## Table of band gaps for crystals of four elements

The following table gives calculated values for 8 crystals of four elements: the band gaps, obtained with WC+SOC in GPAW 26.7.0. The geometry of each crystal was taken from a previous relaxation with r2SCAN. Of the listed quantities, the mean atomic mass is the one that does not depend on the calculations, since the formula determines it.

| crystal | band gap (eV) | mean atomic mass (u) |
|---|---|---|
| Ba2Cu2AsP (P-6m2) | 0.000 | 84.61 |
| ZrAlWC (P-3m1) | 0.000 | 78.51 |
| ZrAlWC (P-6m2) | 0.000 | 78.51 |
| Si2Ge2SnC (P3m1) | 0.000 | 55.36 |
| Ga5InAs5P (Cm) | 0.254 | 72.42 |
| Al2GaInP4 (P3m1) | 1.020 | 45.30 |
| MgZn2SeS2 (P3m1) | 1.449 | 49.69 |
| SrTiAl2O6 (R32) | 1.882 | 28.54 |

Among the crystals, 3 contain carbon. Their mean band gap is 0.000 eV, while the other crystals have a mean of 0.921 eV. Crystals with a larger band gap tend to have a lower mean atomic mass, though not without exception. Compare Ga5InAs5P with Si2Ge2SnC: the band gap is larger for Ga5InAs5P (0.254 eV) than for Si2Ge2SnC (0.000 eV), while the mean atomic mass of Ga5InAs5P (72.42 u) is higher than that of Si2Ge2SnC (55.36 u). This is an exception to the tendency.